**Calculated maximum atomic spin moment, density and mean nearest-neighbour distance for crystals of space group Immm**

Below are the maximum atomic spin moment, density and mean nearest-neighbour distance of 6 crystals of space group Immm. We calculated them with PBEsol, using the unnamed code. The mean atomic mass is not a calculated result. It follows directly from the formula.

```json
[
  {"crystal": "NaCr2CuF8", "max. spin moment of an atom (μB)": 2.406, "density (g/cm³)": 3.8, "mean atomic mass (u)": 29, "mean nearest-neighbour distance (Å)": 1.95},
  {"crystal": "Mg2VO3", "max. spin moment of an atom (μB)": 2.059, "density (g/cm³)": 4.4, "mean atomic mass (u)": 25, "mean nearest-neighbour distance (Å)": 2.08},
  {"crystal": "Mn5CoSi6", "max. spin moment of an atom (μB)": 1.524, "density (g/cm³)": 5.3, "mean atomic mass (u)": 42, "mean nearest-neighbour distance (Å)": 2.39},
  {"crystal": "TiNb2VO8", "max. spin moment of an atom (μB)": 1.310, "density (g/cm³)": 5.2, "mean atomic mass (u)": 34, "mean nearest-neighbour distance (Å)": 1.97},
  {"crystal": "Ti2NbVO8", "max. spin moment of an atom (μB)": 1.191, "density (g/cm³)": 4.8, "mean atomic mass (u)": 31, "mean nearest-neighbour distance (Å)": 1.96},
  {"crystal": "InCoAu2Sn2", "max. spin moment of an atom (μB)": 0.977, "density (g/cm³)": 11.6, "mean atomic mass (u)": 134, "mean nearest-neighbour distance (Å)": 2.74}
]
```

Of all the crystals here, InCoAu2Sn2 has the highest density: 11.6 g/cm³. At the other end sits NaCr2CuF8, with 3.8 g/cm³. Compare the density with the mean atomic mass. In most cases the crystal whose density is higher also has the higher mean atomic mass.

Mg2VO3 is an exception. Its density is higher than that of NaCr2CuF8 (4.4 g/cm³ against 3.8 g/cm³). Yet its mean atomic mass is lower: 25 u against 29 u. Density is mean atomic mass divided by volume per atom. For NaCr2CuF8 the volume per atom is 12.4 Å³, and for Mg2VO3 it is 9.3 Å³. So NaCr2CuF8 is less dense, even with its heavier atoms.